# Table of elastic constant C44, Debye temperature, volume per atom and minimum optical phonon frequency for crystals that contain tantalum

For each of 14 crystals that contain tantalum, the elastic constant C44, Debye temperature, volume per atom and minimum optical phonon frequency were calculated with MACE-MPA-0 using MACE 0.3.16 and are given in the table below.

| crystal | structure | C44 (GPa) | elastic Debye temperature (K) | volume per atom (Å³) | min. optical phonon at Γ (cm⁻¹) |
|---|---|---|---|---|---|
| Ta3Nb3C2S4 | P-3m1 | 16.84 | 294.68 | 14.528 | 15.9 |
| Ta4FeTe4Se4 | F-43m | 29.72 | 211.03 | 24.933 | 56.1 |
| ZrTaGe2 | P4/mmm | 31.24 | 324.50 | 18.904 | 58.8 |
| ZrTaSi2 | P4/mmm | 38.57 | 397.27 | 17.927 | 75.3 |
| TiTa2VC2 | P3m1 | 40.87 | 387.05 | 12.965 | 67.2 |
| TaNbSi | P3m1 | 44.15 | 217.47 | 17.235 | 95.0 |
| TiTaPb2O6 | P4/mmm | 65.07 | 387.50 | 13.272 | -36.3 |
| TiTaCu2Ag | I4mm | 69.05 | 264.93 | 15.325 | 72.8 |
| Ba2TaInO6 | P4/mmm | 72.28 | 439.92 | 14.933 | -130.9 |
| TiTa2Co9 | R3m | 77.92 | 429.35 | 12.077 | 77.0 |
| TaMo2 | CdI2 type | 132.68 | 370.53 | 16.442 | 151.3 |
| TaVSi2 | R-3m | 134.07 | 383.36 | 15.077 | 149.2 |
| TaNbVC3 | I4mm | 153.64 | 678.37 | 10.695 | 126.5 |
| TaNb2VC4 | R3m | 217.15 | 683.30 | 10.813 | 99.0 |

Crystals with a higher minimum optical phonon frequency mostly have a higher elastic constant C44 as well. ZrTaSi2 departs from the tendency relative to Ba2TaInO6: a higher minimum optical phonon frequency (75.3 cm⁻¹ against -130.9 cm⁻¹) with a lower elastic constant C44 (38.57 GPa against 72.28 GPa). Mean minimum optical phonon frequency: 110.5 cm⁻¹ for the 4 crystals that contain vanadium, 43.5 cm⁻¹ for the rest. The table reports imaginary phonon frequencies as negative values. Any negative value therefore marks the structure as unstable in the form considered. Some of these crystals exist only on paper, and calculations of this kind do not show which ones can be made.